Calculated maximum zone-centre phonon frequency without LO shift, shear modulus, density and Poisson's ratio of crystals that contain hafnium

The following table gives the maximum zone-centre phonon frequency without LO shift, shear modulus, density and Poisson's ratio of 8 crystals that contain hafnium, as calculated with PET-OMat-S+D3(BJ) in UPET.

| crystal | max. phonon at Γ, no LO shift (cm⁻¹) | shear modulus (GPa) | density (g/cm³) | Poisson's ratio |
|---|---|---|---|---|
| ZrHfSe3S (Cm) | 293.6 | 27 | 6.280 | 0.211 |
| HfS2 (CdI2 type) | 334.3 | 29 | 6.247 | 0.219 |
| Zr2Hf3SeS9 (Cm) | 337.8 | 28 | 5.474 | 0.221 |
| ZrHf2Se2S4 (P3m1) | 335.8 | 28 | 6.026 | 0.221 |
| HfSn2S6 (C2/m) | 331.5 | 23 | 5.017 | 0.253 |
| HfNiSi (half-Heusler) | 318.2 | 98 | 9.441 | 0.254 |
| HfSnSe2S2 (P2/m) | 307.2 | 22 | 6.053 | 0.256 |
| HfTiS4 (P3m1) | 354.6 | 24 | 4.851 | 0.257 |

The highest density in the table was found for HfNiSi (9.441 g/cm³), the lowest for HfTiS4 (4.851 g/cm³). Crystals with a higher maximum zone-centre phonon frequency without LO shift generally had a lower density. An exception to this tendency was ZrHf2Se2S4: its maximum zone-centre phonon frequency without LO shift was higher than that of HfSn2S6 (335.8 cm⁻¹ against 331.5 cm⁻¹), yet its density was higher (6.026 g/cm³ against 5.017 g/cm³).